I calculated the band gaps of 12 crystals of space group P-4m2 with SCAN, using GPAW 26.7.0, and collect the results in the table below. I took the crystal structures from earlier relaxations performed with PBEsol. I obtained the mean atomic mass from the chemical formula alone, not from the calculations.

| crystal | mean atomic mass (u) | band gap (eV) |
|---|---|---|
| GaIn3As4 | 89 | 0.00 |
| LuNbO4 | 55 | 1.76 |
| GaInP2 | 62 | 1.37 |
| Cd2SeS | 84 | 1.17 |
| In2Au2SnSb | 144 | 0.00 |
| ZnCdO2 | 52 | 0.27 |
| GaAlSb2 | 85 | 0.56 |
| In2SbAs | 107 | 0.00 |
| In2Ag2SnSb | 114 | 0.00 |
| In2AsP | 84 | 0.46 |
| YTaO4 | 56 | 2.79 |
| In2SbP | 96 | 0.00 |

Splitting the table, the 3 crystals that contain oxygen average 1.61 eV in band gap, while the others average 0.40 eV. I observe a general tendency for the band gap to be smaller in crystals whose mean atomic mass is higher, with some exceptions. I find a departure from this tendency in GaInP2 and ZnCdO2. The mean atomic mass is 62 u for GaInP2 and 52 u for ZnCdO2, so it is higher for GaInP2, yet the band gap of GaInP2, 1.37 eV, is larger than the 0.27 eV of ZnCdO2.